### Degree of spin polarisation near the Fermi level, density of states near the Fermi level and net spin moment per atom across a set of crystals of three elements

The table lists 6 crystals of three elements together with their degree of spin polarisation near the Fermi level, density of states near the Fermi level and net spin moment per atom, as calculated with LDA in ABINIT. Before these calculations, we relaxed all structures with PBEsol.

```
crystal         structure  degree of spin polarisation (%)  DOS within 0.2 eV of the Fermi level (states/eV per atom)  net moment per atom (μB)
CsCrCl3          P6_3/mmc                            99.00                                                        0.6                       0.8
BaCrO3   cubic perovskite                            83.78                                                        0.7                       0.4
CoCu2Pt              Pmmm                            70.28                                                        1.2                       0.5
Co2NiPt            P4/mmm                            59.07                                                        1.1                       1.1
FeCoPt               Imm2                            50.74                                                        1.2                       1.5
NiMoSi       half-Heusler                             8.34                                                        1.5                       0.3
```

The degree of spin polarisation near the Fermi level ranges from 8.34 % for NiMoSi up to 99.00 % for CsCrCl3. As a rough rule here, the higher the degree of spin polarisation near the Fermi level, the lower the density of states near the Fermi level. CoCu2Pt and Co2NiPt go against this. The degree of spin polarisation near the Fermi level of CoCu2Pt is higher (70.28 % versus 59.07 %), but its density of states near the Fermi level, 1.2 states/eV per atom, is higher than the 1.1 states/eV per atom of Co2NiPt.